The calculations used PBEsol+rVV10 as implemented in Quantum ESPRESSO. They were carried out for 7 crystals of two elements. The table gives the resulting volume per atom and density. The mean atomic mass was taken from the formula. The calculations do not affect it.

| crystal | volume per atom (Å³) | mean atomic mass (u) | density (g/cm³) |
|---|---|---|---|
| BN (zinc blende) | 5.8 | 12.4 | 3.5 |
| LiF (rock salt) | 7.8 | 13.0 | 2.8 |
| FeO (rock salt) | 9.4 | 35.9 | 6.4 |
| SnO (P4/nmm) | 16.0 | 67.4 | 7.0 |
| CuPd (R-3m) | 12.8 | 85.0 | 11.0 |
| SnTe (rock salt) | 29.7 | 123.2 | 6.9 |
| TlBr (CsCl type) | 27.7 | 142.1 | 8.5 |

- The table shows a tendency. A larger volume per atom usually comes with a higher mean atomic mass.
- An exception appears with SnO and CuPd. With 16.0 Å³, SnO has the larger volume per atom, while CuPd has 12.8 Å³. The mean atomic mass of SnO, 67.4 u, is lower than the 85.0 u of CuPd.
- The volume per atom ranges from 5.8 Å³ for BN to 29.7 Å³ for SnTe.